## Results for point defects in crystals that contain zirconium: change in volume per atom, density of states near the Fermi level and distance to the site's neighbours

Each row of the table is one of 7 point defects in crystals that contain zirconium. The columns hold change in volume per atom, density of states near the Fermi level and distance to the site's neighbours, and these were computed in the unnamed code with PBEsol.

```
crystal      crystal structure                                           defect  change in volume (%)  DOS within 0.4 eV of the Fermi level (states/eV per atom)  mean distance to neighbours (Å)
Zr2SiGe                 Pmn2_1                                         12.5% Ga                  0.44                                                       0.32                             2.76
ZrN                  rock salt                       Se-doped, cell of 54 atoms                  2.40                                                       0.33                             2.52
Zr3HfNb2N6               P-6m2                                         8.33% Sn                  0.88                                                       0.33                             2.38
Zr2Mo2SiC3              P6_3mc                                           25% Sc                 −0.82                                                       0.39                             2.29
ZrSn3Te8                  R-3m                                         6.25% As                 −0.93                                                       0.58                             2.73
Zr6Co4Si5Ge                 Cm                                         16.7% Sc                  0.03                                                       0.74                             3.05
ZrV2                  I4_1/amd  25% Ta, +2.4% biaxial strain in the (001) plane                 −1.45                                                       1.63                             3.02
```

On the whole, a higher density of states near the Fermi level goes with a smaller change in volume per atom in this table. A few crystals may not follow this. The tendency does not hold everywhere. Take Se-doped ZrN and Zr2SiGe with 12.5% Ga. The density of states near the Fermi level of Se-doped ZrN is 0.33 states/eV per atom and that of Zr2SiGe with 12.5% Ga is 0.32 states/eV per atom, so Se-doped ZrN has the higher density of states near the Fermi level. Even so, the change in volume per atom of Se-doped ZrN is larger than that of Zr2SiGe with 12.5% Ga, 2.40 % compared with 0.44 %. The change in volume per atom is largest for Se-doped ZrN (2.40 %) and smallest for ZrV2 with 25% Ta (−1.45 %).